Calculated effective hole mass, effective electron mass and band gap of crystals of space group R-3

Here we collect the effective hole mass, effective electron mass and band gap of 6 crystals of space group R-3. The values come from calculations with mBJ, run in VASP 6.6.1. The geometries come from an earlier relaxation with PBE.

\begin{tabular}{lrrr}
\hline
crystal & hole mass (mₑ) & electron mass (mₑ) & band gap (eV) \\
\hline
Al2O3 & 2.47 & 0.43 & 7.492 \\
Li2TaNbO6 & 2.31 & 0.80 & 3.675 \\
Li16Sb2N8O & 1.07 & 0.57 & 3.674 \\
La2SnPbO6 & 2.13 & 0.81 & 3.479 \\
TaNbH2O6 & 0.97 & 0.76 & 3.003 \\
Tl6TeO6 & 1.06 & 0.57 & 2.219 \\
\hline
\end{tabular}

The band gap ranges from 2.219 eV for Tl6TeO6 to 7.492 eV for Al2O3. Crystals with a larger effective hole mass mostly have a larger band gap as well. La2SnPbO6 and Li16Sb2N8O break the pattern. The effective hole mass is 2.13 mₑ for La2SnPbO6 and 1.07 mₑ for Li16Sb2N8O. The band gap is 3.479 eV for La2SnPbO6 and 3.674 eV for Li16Sb2N8O, so that of La2SnPbO6 is smaller.